What follows is a table of 8 crystals of four elements with their band gap and density, each value calculated with r2SCAN+rVV10 in VASP.

```
crystal             band gap (eV)  density (g/cm³)
NiIClO8 (R3)                  2.1            3.896
Ba2NiMoO6 (Fm-3m)             2.1            6.761
TaWSn2S8 (Pmm2)               0.0            5.559
Al2B2AsN3 (P-6m2)             0.0            2.514
Si4GeSnC4 (P3m1)              0.0            4.413
CdMoTeO6 (P-42_1m)            3.4            5.759
Si4Ge3Pb2C3 (P3m1)            0.0            6.084
Hf3Mo3CN5 (P2/m)              0.0           11.458
```

Hf3Mo3CN5 comes out with the highest density in the table (11.458 g/cm³), and Al2B2AsN3 with the lowest density (2.514 g/cm³). As far as this table goes, the density shows no clear dependence on the band gap.